The table lists the maximum atomic spin moments of 17 crystals of space group I4/mmm, calculated with PBE in CP2K 2026.2. The geometries come from a prior relaxation with PBEsol. The mean atomic mass was obtained from the formula of each crystal, not calculated.

\begin{tabular}{lrr}
\hline
crystal & max. spin moment of an atom (μB) & mean atomic mass (u) \\
\hline
CeGa2Ni2 & 0.000 & 79 \\
CeGa2Ir2 & 0.000 & 133 \\
Zr2Ni3Pb2O8 & 0.472 & 60 \\
Ba2CuTeO6 & 0.763 & 56 \\
CeNi2As2 & 1.017 & 81 \\
Rb2NiO2 & 1.134 & 52 \\
Cs2NiO2 & 1.140 & 71 \\
K2NiO2 & 1.164 & 34 \\
Ba4NbRuPb2O12 & 1.351 & 67 \\
La2CoO4 & 1.940 & 57 \\
MnPb2O4 & 2.640 & 76 \\
Ba2Fe2S2OF2 & 3.500 & 56 \\
BaMnAsP & 3.539 & 75 \\
BaMnSbP & 3.884 & 86 \\
BaMnSb2 & 4.181 & 109 \\
Rb3FeF6 & 4.346 & 43 \\
SrMnBi2 & 4.472 & 140 \\
\hline
\end{tabular}

Within these crystals, the mean atomic mass gives little guide to the maximum atomic spin moment.